Results for crystals of space group P-6 that contain phosphorus: net spin moment per atom outside the frozen 4f shells and formation energy

This table holds the calculated net spin moment per atom outside the frozen 4f shells and formation energy of 10 crystals of space group P-6 that contain phosphorus. The calculations were done in VASP at the PBE level. These calculations say nothing about whether every crystal here can be made, and some are known only on paper.

```
crystal       net moment per atom, without frozen 4f (μB)  formation energy (eV/atom)
Ho2Mn12Sb3P4                                         1.25                      -0.388
Ho2Mn12P7                                            0.76                      -0.713
Nd2Fe3Cu9P7                                          0.38                      -0.374
Pr2Co12P7                                            0.26                      -0.740
PrErCo12P7                                           0.24                      -0.778
Dy2Co12P7                                            0.24                      -0.815
Tm2Ni12P7                                            0.00                      -0.781
Tb2Ni12P7                                            0.00                      -0.782
DyLuNi12P7                                           0.00                      -0.778
Er2Ni12P7                                            0.00                      -0.782
```

Of all crystals here, Dy2Co12P7 comes out with the lowest formation energy, -0.815 eV/atom. At the other end is Nd2Fe3Cu9P7, with -0.374 eV/atom. On the whole, a larger net spin moment per atom outside the frozen 4f shells tends to come with a higher formation energy.

This does not hold for Dy2Co12P7 and Tm2Ni12P7. The net spin moment per atom outside the frozen 4f shells of Dy2Co12P7 is larger (0.24 μB against 0.00 μB), but its formation energy of -0.815 eV/atom is lower than the -0.781 eV/atom of Tm2Ni12P7. Among the entries, 4 crystals contain nickel. Their formation energy averages -0.781 eV/atom, and that of the other crystals -0.635 eV/atom.